### Calculated densities of states near the Fermi level of crystals that contain tin

We calculated the densities of states near the Fermi level of 11 crystals that contain tin. The method was SCAN. The calculations ran in VASP 6.6.1. The structures used here come from an earlier relaxation with PBEsol. The column with the mean atomic mass needs no calculation. The formula determines it.

| crystal | mean atomic mass (u) | DOS within 0.2 eV of the Fermi level (states/eV per atom) |
|---|---|---|
| PdPtSn8 (C222) | 125.12 | 0.328 |
| Ba2Sn2Te3Se3 (Cm) | 113.18 | 0.163 |
| SiGe5Sn2 (R3m) | 78.58 | 0.132 |
| GeSn (F222) | 95.67 | 0.430 |
| FeMoSn (P6_3/mmc) | 90.17 | 0.498 |
| CuSn4As3 (P-6m2) | 95.39 | 0.457 |
| Mg3Sn (P6_3/mmc) | 47.91 | 0.430 |
| Ba2ZrSnS6 (P4/mmm) | 67.70 | 0.175 |
| CoPdSn2 (Pnnm) | 100.69 | 0.498 |
| TaSnS4 (Cmmm) | 71.32 | 0.258 |
| AgPd3Sn (R3m) | 109.17 | 0.841 |

Compare the density of states near the Fermi level with the mean atomic mass. No clear pattern appears. Split the table into two groups. The 3 crystals that contain palladium have a mean density of states near the Fermi level of 0.556 states/eV per atom. The rest have a mean of 0.318 states/eV per atom. The density of states near the Fermi level ranges from 0.132 states/eV per atom for SiGe5Sn2 to 0.841 states/eV per atom for AgPd3Sn.